The table lists distance to the site's neighbours, substitution energy, change in volume per atom and density of states near the Fermi level for 10 zirconium-doped crystals that contain silicon, calculated with PBE in VASP 6.6.1.

| crystal | crystal structure | defect | mean distance to neighbours (Å) | substitution energy (eV) | change in volume (%) | DOS within 0.4 eV of the Fermi level (states/eV per atom) |
|---|---|---|---|---|---|---|
| TiSi | Cmmm | Zr-doped, cell of 32 atoms | 2.84 | 0.13 | 1.597 | 0.6 |
| Hf5Si3N | P6_3/mcm | Zr-doped, cell of 36 atoms | 2.77 | −0.09 | 0.194 | 0.4 |
| TaWSi4 | C2/m | Zr-doped, cell of 36 atoms | 2.72 | 0.29 | 1.044 | 0.3 |
| HfTi3Si4 | Pm | Zr-doped, cell of 32 atoms | 2.71 | −0.18 | 0.252 | 0.4 |
| WSi2 | I4/mmm | Zr-doped, cell of 27 atoms | 2.69 | 0.16 | 2.118 | 0.2 |
| Ta2NbSi6 | C222 | Zr-doped, cell of 36 atoms | 2.75 | 0.08 | 0.956 | 0.3 |
| TiSi2 | Cmcm | Zr-doped, cell of 30 atoms | 2.74 | −0.05 | 1.879 | 0.3 |
| SrNbRu2Si2 | P4mm | Zr-doped, cell of 24 atoms | 2.91 | −1.38 | 0.757 | 0.8 |
| TiNbSi2 | Immm | Zr-doped, cell of 32 atoms | 2.88 | −0.10 | 1.036 | 0.5 |
| Ti4Si7Ge | C2 | Zr-doped, cell of 24 atoms | 2.91 | 0.14 | 2.247 | 0.4 |

The table shows a tendency toward a larger change in volume per atom in crystals with a higher substitution energy. Against the tendency: substitution energy −0.09 eV for Zr-doped Hf5Si3N and −1.38 eV for Zr-doped SrNbRu2Si2, change in volume per atom 0.194 % and 0.757 %. The change in volume per atom of Zr-doped Hf5Si3N is thus smaller despite its higher substitution energy. The change in volume per atom of Zr-doped Ti4Si7Ge, 2.247 %, is the largest in the table. That of Zr-doped Hf5Si3N, 0.194 %, is the smallest.